## Crystals of space group I-42m and their calculated band gap and mean nearest-neighbour distance

Below are the band gap and mean nearest-neighbour distance of 9 crystals of space group I-42m. They were calculated with PBEsol. The program was CP2K 2026.2.

```
crystal        band gap (eV)  mean nearest-neighbour distance (Å)
K3NbO8                 2.744                                 1.84
Na3NbO8                2.725                                 1.77
ZnGa2GeN4              1.464                                 1.92
Al4SbAs3               1.035                                 2.51
TiCdCu2Te4             0.248                                 2.62
Cu2HgPbTe4             0.000                                 2.66
La4MnFeCo2Si4          0.000                                 2.55
Ga4SbAs3               0.000                                 2.50
In4SbAs3               0.000                                 2.68
```

Crystals with a larger mean nearest-neighbour distance mostly have a smaller band gap. Compare TiCdCu2Te4 with Ga4SbAs3. The mean nearest-neighbour distance is larger for TiCdCu2Te4 (2.62 Å against 2.50 Å). The band gap is larger for TiCdCu2Te4 (0.248 eV against 0.000 eV). This runs against the tendency. Take Al4SbAs3 2.51 Å, Ga4SbAs3 2.50 Å, In4SbAs3 2.68 Å. These crystals differ in one element only, which moves down its group. The mean nearest-neighbour distance does not change in one direction throughout. One should expect PBEsol to give band gaps somewhat below the measured values.